Calculated lattice parameter c, volume per atom and degree of spin polarisation near the Fermi level for crystals of space group I4mm

We have now calculated the lattice parameter c, volume per atom and degree of spin polarisation near the Fermi level for 9 crystals of space group I4mm, using LDA in VASP, and the results are collected in the table. The mean atomic mass is given by the formula of each crystal and is not an output of the calculations.

| crystal | mean atomic mass (u) | c (Å) | volume per atom (Å³) | degree of spin polarisation (%) |
|---|---|---|---|---|
| Fe2Co2Ni | 57.6 | 17.11 | 9.81 | 9.55 |
| TaNbCrC3 | 60.3 | 12.92 | 10.16 | 24.55 |
| Fe2Co2Pd | 67.2 | 15.51 | 11.36 | 32.79 |
| SrCaVO4 | 34.7 | 12.13 | 11.94 | 67.80 |
| CaVPbO4 | 51.7 | 12.36 | 12.19 | 78.64 |
| CoCuAg | 76.8 | 10.95 | 12.44 | 72.31 |
| BaVCdO4 | 52.1 | 12.56 | 12.84 | 66.60 |
| BaCaVO4 | 41.8 | 12.64 | 12.96 | 71.45 |
| BaMgVO4 | 39.5 | 13.25 | 13.40 | 74.00 |

On the whole, the degree of spin polarisation near the Fermi level follows the volume per atom upward, although some crystals may not fit the trend. BaCaVO4 and CaVPbO4 go against this. The volume per atom of BaCaVO4 is larger (12.96 Å³ versus 12.19 Å³), but its degree of spin polarisation near the Fermi level, 71.45 %, is lower than the 78.64 % of CaVPbO4. Splitting the table, we find a mean degree of spin polarisation near the Fermi level of 71.70 % for the 5 crystals that contain vanadium and 34.80 % for the others.